### Band gap, volume per atom and density across crystals of space group P1

Each row holds one of 9 crystals of space group P1, with its band gap, volume per atom and density as calculated by PBEsol in the unnamed plane-wave code.

| crystal | band gap (eV) | volume per atom (Å³) | density (g/cm³) |
|---|---|---|---|
| AlGaInBAs4 | 0.09 | 21.6 | 5.0 |
| Zr5Au7Sn4 | 0.00 | 19.7 | 12.2 |
| Hf8Si13 | 0.00 | 17.8 | 8.0 |
| Zn2Be7CdSe5O5 | 1.47 | 13.6 | 4.8 |
| Al2O3 | 3.96 | 13.5 | 2.5 |
| Ta2N | 0.00 | 13.2 | 15.8 |
| Sc5Al11N16 | 3.44 | 11.5 | 3.4 |
| AlN | 4.00 | 10.5 | 3.3 |
| Hf3Al3W2Mo2N10 | 0.00 | 10.0 | 10.9 |

In most cases, a crystal whose band gap is larger has a lower density. The tendency does not hold for AlN and Al2O3. Although AlN has a larger band gap (4.00 eV, against 3.96 eV for Al2O3), its density of 3.3 g/cm³ is higher than the 2.5 g/cm³ of Al2O3. For the 5 crystals that contain aluminium, the band gap averages 2.30 eV, compared with 0.37 eV for the rest.